Below: minimum direct gaps for 10 crystals that contain gallium, as calculated with PBE+D4 in VASP 6.6.1. Structures used here came from an earlier relaxation with PBE+D3(BJ). Unlike the other columns, the mean atomic mass followed directly from the formula.

```
crystal,mean atomic mass (u),minimum direct gap (eV)
GaS (R3m),50.89,1.54
Ga2In2Se3S (P3m1),79.76,0.57
GaSe (P-6m2),74.35,0.76
Ga5In3TeSe7 (Cm),85.84,0.46
GaIn3Se3S (Cm),85.39,0.51
GaS (P-6m2),50.89,1.54
GaSe (P6_3/mmc),74.35,0.84
Ga4TeSe3 (P3m1),80.43,0.43
Ga3InS4 (P3m1),56.53,1.28
Ga6In6TeSe9S2 (P31m),83.74,0.55
```

- The mean minimum direct gap was 0.59 eV among the 7 crystals that contain selenium and 1.45 eV among the rest.
- Crystals with a higher mean atomic mass mostly had a smaller minimum direct gap.
- One case ran the other way: GaIn3Se3S, with the higher mean atomic mass (85.39 u against 80.43 u for Ga4TeSe3), had a minimum direct gap of 0.51 eV, larger than the 0.43 eV of Ga4TeSe3.

Not all of these crystals have necessarily been made. Some exist only on paper, and the calculations did not decide the question.